## Crystals of space group C2, calculated volume per atom and band gap

For 11 crystals of space group C2, the volume per atom and band gap were calculated with PBEsol in the unnamed plane-wave code and are given in the table. Unlike the other columns, the mean atomic mass needs no calculation beyond the formula.

```
crystal       volume per atom (Å³)  mean atomic mass (u)  band gap (eV)
YScF6                        18.39                  31.0          5.791
Ge3SnS8                      24.57                  49.4          2.037
Al3InSb2As2                  27.02                  73.6          1.038
Al3GaIn2As6                  24.46                  69.2          0.729
TiZnCu2Se2S2                 19.79                  57.8          0.533
Si4C                         15.40                  24.9          0.373
NbW2CN2                      10.31                  83.4          0.000
ZrRuSi2Ge2                   15.08                  65.6          0.000
Ti4Ni5SiGe2                  13.10                  54.9          0.000
CoPd5C2                      12.20                  76.9          0.000
W2MoSiGe5                    14.62                  95.0          0.000
```

The tendency is clear but not strict: a larger volume per atom usually means a larger band gap. Al3InSb2As2 and YScF6 do not fit. The volume per atom is larger for Al3InSb2As2 (27.02 Å³ against 18.39 Å³), while the band gap of Al3InSb2As2 is smaller (1.038 eV against 5.791 eV).

Calculations of this kind do not show whether all of these crystals can be made. Some exist only on paper.